Results for silver-doped crystals: maximum atomic spin moment, change in volume per atom and distance to the site's neighbours

For each of 9 silver-doped crystals, the maximum atomic spin moment, change in volume per atom and distance to the site's neighbours were calculated with PBEsol using VASP and are given in the table below.

| crystal | crystal structure | defect | max. spin moment of an atom (μB) | change in volume (%) | mean distance to neighbours (Å) |
|---|---|---|---|---|---|
| ZnCdO2 | R3m | Ag-doped, cell of 28 atoms | 0.276 | -0.87 | 2.184 |
| CdSnO3 | R32 | Ag-doped, cell of 30 atoms | 0.400 | -0.17 | 2.317 |
| FeNi6Pt | Fm-3m | Ag-doped, cell of 32 atoms | 2.943 | 0.22 | 2.531 |
| Fe2PtRu | P4/mmm | Ag-doped, cell of 32 atoms | 2.578 | 0.99 | 2.685 |
| ZnSnO3 | R3c | Ag-doped, cell of 40 atoms | 0.398 | 1.34 | 2.178 |
| CsCoCl3 | P6_3/mmc | Ag-doped, cell of 30 atoms | 2.525 | 2.51 | 2.645 |
| Fe3NiB2 | Cmcm | Ag-doped, cell of 24 atoms | 1.942 | 3.40 | 2.540 |
| FeNiB2 | Amm2 | Ag-doped, cell of 24 atoms | 1.138 | 3.81 | 2.260 |
| MnB2 | P6/mmm | Ag-doped, cell of 24 atoms | 2.274 | 5.05 | 2.354 |

The maximum atomic spin moment is largest for Ag-doped FeNi6Pt, at 2.943 μB, and smallest for Ag-doped ZnCdO2, at 0.276 μB. Crystals with a larger distance to the site's neighbours mostly have a larger maximum atomic spin moment as well. Ag-doped CsCoCl3 departs from the tendency relative to Ag-doped FeNi6Pt: a larger distance to the site's neighbours (2.645 Å against 2.531 Å) with a smaller maximum atomic spin moment (2.525 μB against 2.943 μB). Averaged over the 3 crystals that contain oxygen, the maximum atomic spin moment is 0.358 μB. Over the remaining crystals it is 2.233 μB.